**Results for crystals of the Cu3Au type: lattice parameter a, Debye temperature and bulk modulus**

The following table holds the lattice parameter a, Debye temperature and bulk modulus of 11 crystals of the Cu3Au type. Each value was obtained from a PET-OMat-S calculation in UPET 0.3.1.

```json
[
  {"crystal": "AcLa3", "a (Å)": 5.3774, "elastic Debye temperature (K)": 119.2, "bulk modulus (GPa)": 21},
  {"crystal": "YTl3", "a (Å)": 4.7805, "elastic Debye temperature (K)": 138.1, "bulk modulus (GPa)": 45},
  {"crystal": "LaIn3", "a (Å)": 4.7962, "elastic Debye temperature (K)": 203.8, "bulk modulus (GPa)": 48},
  {"crystal": "YIn3", "a (Å)": 4.6612, "elastic Debye temperature (K)": 181.1, "bulk modulus (GPa)": 50},
  {"crystal": "ScIn3", "a (Å)": 4.5479, "elastic Debye temperature (K)": 187.6, "bulk modulus (GPa)": 54},
  {"crystal": "ZrZn3", "a (Å)": 4.0710, "elastic Debye temperature (K)": 299.9, "bulk modulus (GPa)": 92},
  {"crystal": "Fe3Sb", "a (Å)": 3.7934, "elastic Debye temperature (K)": 336.4, "bulk modulus (GPa)": 95},
  {"crystal": "MgPd3", "a (Å)": 3.9680, "elastic Debye temperature (K)": 245.5, "bulk modulus (GPa)": 127},
  {"crystal": "Ni3Au", "a (Å)": 3.6894, "elastic Debye temperature (K)": 337.6, "bulk modulus (GPa)": 186},
  {"crystal": "Ni3Si", "a (Å)": 3.4999, "elastic Debye temperature (K)": 562.7, "bulk modulus (GPa)": 215},
  {"crystal": "Pt3Ru", "a (Å)": 3.9287, "elastic Debye temperature (K)": 277.7, "bulk modulus (GPa)": 232}
]
```

The bulk modulus is highest for Pt3Ru (232 GPa). It is lowest for AcLa3 (21 GPa). As a rule, a larger lattice parameter a goes with a lower bulk modulus, though the rule need not hold for every pair. One exception is Pt3Ru. Its lattice parameter a of 3.9287 Å exceeds the 3.6894 Å of Ni3Au, but its bulk modulus (232 GPa) is higher than that of Ni3Au (186 GPa).